Phosphorus-doped crystals that contain germanium: change in volume per atom and distance to the site's neighbours

This table covers 13 phosphorus-doped crystals that contain germanium. Listed are change in volume per atom and distance to the site's neighbours, calculated at the GFN1-xTB level with tblite.

| crystal | crystal structure | defect | change in volume (%) | mean distance to neighbours (Å) |
|---|---|---|---|---|
| SiGe5Sn2 | P3m1 | P-doped, cell of 32 atoms | -2.1 | 2.415 |
| Si2Ge3Sn | Cm | P-doped, cell of 36 atoms | -1.3 | 2.410 |
| Si5Ge6Sn | P31m | P-doped, cell of 36 atoms | -0.9 | 2.448 |
| SiGe | Pm | P-doped, cell of 32 atoms | -0.8 | 2.449 |
| Ge | P6_3/mmc | P-doped, cell of 32 atoms | -0.7 | 2.529 |
| Ge15Sn | Cm | P-doped, cell of 32 atoms | -0.6 | 2.506 |
| Ge3Sn | P3m1 | P-doped, cell of 36 atoms | -0.4 | 2.525 |
| GeSn | wurtzite | P-doped, cell of 36 atoms | -0.4 | 2.602 |
| Ge3Sn5 | P-43m | P-doped, cell of 32 atoms | -0.3 | 2.604 |
| SiGe5 | Cm | P-doped, +1.5% biaxial strain in the (11-20) plane, cell of 24 atoms | -0.3 | 2.529 |
| Ge2Sn | P-3m1 | P-doped, cell of 24 atoms | -0.2 | 2.547 |
| SiGe6Sn | P3m1 | P-doped, cell of 32 atoms | -0.2 | 2.533 |
| Si2Ge2Sn | R3m | P-doped, cell of 30 atoms | -0.1 | 2.561 |

The largest change in volume per atom in the table belongs to P-doped Si2Ge2Sn at -0.1 %, the smallest to P-doped SiGe5Sn2 at -2.1 %. Distance to the site's neighbours generally follows change in volume per atom: crystals whose change in volume per atom is larger mostly have a larger distance to the site's neighbours. Compare P-doped SiGe6Sn and P-doped GeSn: P-doped SiGe6Sn has the larger change in volume per atom (-0.2 %, -0.4 %), yet its distance to the site's neighbours of 2.533 Å is smaller than that of P-doped GeSn, 2.602 Å.